# Change in volume per atom and maximum atomic spin moment across a set of point defects in crystals that contain indium

We calculated the change in volume per atom and maximum atomic spin moment of 8 point defects in crystals that contain indium with PBEsol, running the calculations in VASP. The table gathers the results.

| crystal | crystal structure | defect | change in volume (%) | max. spin moment of an atom (μB) |
|---|---|---|---|---|
| AlInB4N6 | Cm | Ge-doped, cell of 36 atoms | 3.90 | 0.054 |
| Al3Ga2InN6 | P3m1 | Pb-doped, cell of 36 atoms | 3.70 | 0.152 |
| AlInO3 | R32 | Pb-doped, cell of 40 atoms | 1.50 | 0.219 |
| AlInCdO4 | R3m | N-doped, cell of 28 atoms | 0.29 | 0.441 |
| In2Si2O7 | C2/m | 7.14% N | 0.89 | 0.493 |
| AlGa4InP6 | P3m1 | Ti-doped, cell of 36 atoms | 0.64 | 0.655 |
| InFe2Sb | P-6m2 | 16.7% P | -1.80 | 2.311 |
| InFeNi6 | P4/mmm | 4.17% Co | -0.01 | 2.754 |

Start by finding the ends of the range. Ge-doped AlInB4N6 has the largest change in volume per atom in the table, 3.90 %, and InFe2Sb with 16.7% P has the smallest change in volume per atom, -1.80 %. There is a tendency here, though not a strict law. A larger change in volume per atom generally goes with a smaller maximum atomic spin moment.

The trend breaks for In2Si2O7 with 7.14% N and N-doped AlInCdO4: In2Si2O7 with 7.14% N has a larger change in volume per atom (0.89 %, against 0.29 % for N-doped AlInCdO4), but the maximum atomic spin moment of In2Si2O7 with 7.14% N is larger, at 0.493 μB against 0.441 μB. If we take only the crystals that contain aluminium, there are 5 of them, and their mean change in volume per atom is 2.01 %. The remaining ones come to -0.31 %.